The elastic constant C11, longitudinal speed of sound and Young's modulus of crystals that contain ruthenium

Calculations with MACE-MPA-0 in MACE 0.3.16 yield the elastic constant C11, longitudinal speed of sound and Young's modulus of the 16 crystals that contain ruthenium in the table.

```
crystal,structure,C11 (GPa),longitudinal speed of sound (km/s),Young's modulus (GPa)
Ba2LaRuO6,R-3,170.64,5.05,80.92
TiNbRu4,F-43m,268.23,5.47,130.07
Ba2RuPbO6,P4/mmm,187.88,4.88,144.10
Zr2RuC,P6_3/mmc,239.92,5.35,151.99
NiCu3Ru,I4mm,251.25,5.08,164.14
Ba3ZrRu2O9,P4/mmm,243.19,6.15,185.84
AlNiRu,P3m1,333.03,6.29,227.04
NbRuSi,half-Heusler,336.49,7.17,230.22
CoRuSi2,P4/mmm,392.46,7.03,238.01
NbCo2Ru,P4/mmm,337.74,6.04,242.97
AlCoRuGe,P4mm,348.13,6.36,251.90
TaAl3Ru2,P4mm,323.53,6.07,252.30
Al2RhRu,Heusler,412.77,7.08,341.68
CuRu5,P-6m2,529.83,6.42,374.82
TiRuMo2N4,P3m1,517.35,7.77,383.14
Ru3W,Cu3Au type,507.88,6.36,455.86
```

Of the crystals listed, CuRu5 has the highest elastic constant C11, at 529.83 GPa, and Ba2LaRuO6 the lowest elastic constant C11, at 170.64 GPa. A higher elastic constant C11 mostly goes with a higher Young's modulus. A counterexample is CoRuSi2, whose elastic constant C11 of 392.46 GPa is higher than the 323.53 GPa of TaAl3Ru2, while its Young's modulus, 238.01 GPa, is lower than the 252.30 GPa found for TaAl3Ru2. For the 3 crystals that contain barium, the elastic constant C11 averages 200.57 GPa. The remaining crystals average 369.12 GPa.